**Crystals that contain tellurium, calculated mean nearest-neighbour distances**

This table holds calculated mean nearest-neighbour distances for 8 crystals that contain tellurium. The method was PBE, and the program was GPAW. The column of mean atomic mass needs no calculation. The formula fixes it.

```
crystal	structure	mean atomic mass (u)	mean nearest-neighbour distance (Å)
TaAsTe4	Cmmm	127.7	2.789
MgZn2Te3	P3m1	89.6	2.702
Ge4Te3S	R3m	88.2	2.669
LiSbTe2	R3m	96.0	2.816
Hg3TeSe2	P-3m1	147.9	2.932
Hg3TeSe2	Imm2	147.9	2.742
Fe4Te3S5	R3	63.9	2.355
Zn4Te3Se	P-4m2	90.4	2.611
```

The mean nearest-neighbour distance spans from 2.355 Å for Fe4Te3S5 to 2.932 Å for Hg3TeSe2 (P-3m1). In most cases, where the mean nearest-neighbour distance is larger, the mean atomic mass is higher. LiSbTe2 goes against this. Its mean nearest-neighbour distance is larger than that of Hg3TeSe2 (Imm2) (2.816 Å against 2.742 Å). Yet its mean atomic mass is lower (96.0 u against 147.9 u).